# Calculated Debye temperature and shear modulus of crystals of space group Pm

The following table summarises calculated Debye temperature and shear modulus for 11 crystals of space group Pm, obtained with PET-OMat-S in UPET. The mean atomic mass listed in the table is obtained from the formula, not from the calculations.

```
crystal        elastic Debye temperature (K)  shear modulus (GPa)  mean atomic mass (u)
Mg2CdCuO4                              329.2                 24.2                    36
Al6As5P                                400.2                 40.4                    47
MgZnCd2S4                              267.6                 20.5                    55
VNi2PtSi4                              356.9                 46.4                    59
CoRu3Si3Ge                             477.1                 93.1                    65
AlIn7Sb2N6                             248.2                 24.9                    72
Zr3Hf3C2N4                             552.4                149.6                    74
Al2GaIn3As6                            279.3                 30.3                    76
Al2GaInSb2As2                          271.3                 28.9                    79
AlGa2In3Te4S4                          126.1                  6.3                    82
Ir4SiGe3                               311.4                 73.3                   127
```

Of the crystals listed, Zr3Hf3C2N4 has the highest Debye temperature (552.4 K), while the lowest Debye temperature belongs to AlGa2In3Te4S4 (126.1 K). Sorting the crystals by Debye temperature reveals a general tendency for the shear modulus to be higher where the Debye temperature is higher. The trend does not hold for every pair. For Mg2CdCuO4 the Debye temperature is 329.2 K, higher than the 279.3 K of Al2GaIn3As6, but the shear modulus of Mg2CdCuO4 is 24.2 GPa, which is lower than the 30.3 GPa found for Al2GaIn3As6. Another such case concerns Al6As5P and Ir4SiGe3. Of the two, Al6As5P has the higher Debye temperature, 400.2 K as opposed to 311.4 K. Even so, its shear modulus is lower, with 40.4 GPa for Al6As5P and 73.3 GPa for Ir4SiGe3. For the 4 crystals that contain indium, the Debye temperature averages 231.2 K. The remaining entries average 385.0 K.